## Calculated gap between filled and empty levels and defect formation energy for point defects in crystals that contain selenium

Below are gap between filled and empty levels and defect formation energy of 9 point defects in crystals that contain selenium. All values come from r2SCAN calculations in VASP 6.6.1.

```
crystal      crystal structure                                             defect  gap between filled and empty levels (eV)  defect formation energy (eV)
Zn2SeS                    P3m1          S vacancy (site 2 of 2), cell of 31 atoms                                     1.958                           4.1
Cd6Te2Se3S                P3m1  Se-on-Cd antisite (site 1 of 6), cell of 36 atoms                                     0.461                           3.7
Zn3Cd3Te5Se               P3m1  Cd-on-Te antisite (site 5 of 5), cell of 36 atoms                                     0.466                           2.8
SnPb4TeSe4                 R3m                  Sn interstitial, cell of 31 atoms                                     0.000                           2.7
Cd2Hg2Te3Se                R3m        Cd vacancy (next to 4 Te), cell of 31 atoms                                     0.000                           2.6
Cd5Hg2Te6Se               Imm2                  Cd interstitial, cell of 29 atoms                                     0.481                           1.2
Cd4Hg2Se3S3               P3m1  Hg-on-Cd antisite (site 2 of 4), cell of 36 atoms                                     0.346                           1.1
GaCuHg2Se4               I-42m                       Cu vacancy, cell of 31 atoms                                     0.000                           0.7
Pb4TeSe2S                 C2/m                 Te-on-S antisite, cell of 32 atoms                                     0.772                           0.4
```

There is no evident relation between the gap between filled and empty levels and the defect formation energy among the crystals listed. The 4 crystals that contain sulfur have a mean gap between filled and empty levels of 0.884 eV, the others one of 0.189 eV.

The defects carry no charge, and atoms added or removed are taken from or given to the pure elements.